### A comparison of carbon vacancies by density of states near the Fermi level, outward shift of the neighbours and defect formation energy

For this report I calculated the density of states near the Fermi level, outward shift of the neighbours and defect formation energy of 7 carbon vacancies with PBEsol, using VASP, and the results are collected in the table.

| crystal | crystal structure | defect | DOS within 0.4 eV of the Fermi level (states/eV per atom) | mean outward shift of neighbours (Å) | defect formation energy (eV) |
|---|---|---|---|---|---|
| Ti4C3 | C2/m | C vacancy (5-fold site), +3% biaxial strain in the (10-10) plane, cell of 27 atoms | 0.710 | 0.02 | 0.71 |
| Nb2SnC | P6_3/mmc | C vacancy, cell of 31 atoms | 0.513 | -0.01 | 2.17 |
| TaWMo2C4 | P3m1 | C vacancy (next to 6 Mo), cell of 31 atoms | 0.368 | 0.02 | 2.06 |
| HfTiCN | I-4m2 | C vacancy (next to 4 Hf and 2 Ti), cell of 31 atoms | 0.329 | 0.08 | 1.64 |
| Ti2CN | P4/mmm | C vacancy, cell of 31 atoms | 0.317 | 0.09 | 0.76 |
| HfTi3C2N2 | Pmm2 | C vacancy (next to 6 Ti), cell of 31 atoms | 0.311 | 0.13 | 1.23 |
| Si5C | P2/m | C vacancy, cell of 23 atoms | 0.236 | 0.28 | -0.13 |

- Crystals with a larger outward shift of the neighbours mostly have a lower density of states near the Fermi level, though this is a tendency and not a strict rule.
- I noticed at least one case that does not fit. With 0.02 Å, the outward shift of the neighbours of the C vacancy in Ti4C3 is larger than the -0.01 Å of the C vacancy in Nb2SnC, but the density of states near the Fermi level of the C vacancy in Ti4C3 is higher, at 0.710 states/eV per atom against 0.513 states/eV per atom.
- I found the highest density of states near the Fermi level for the C vacancy in Ti4C3, at 0.710 states/eV per atom, while the lowest belongs to the C vacancy in Si5C, at 0.236 states/eV per atom.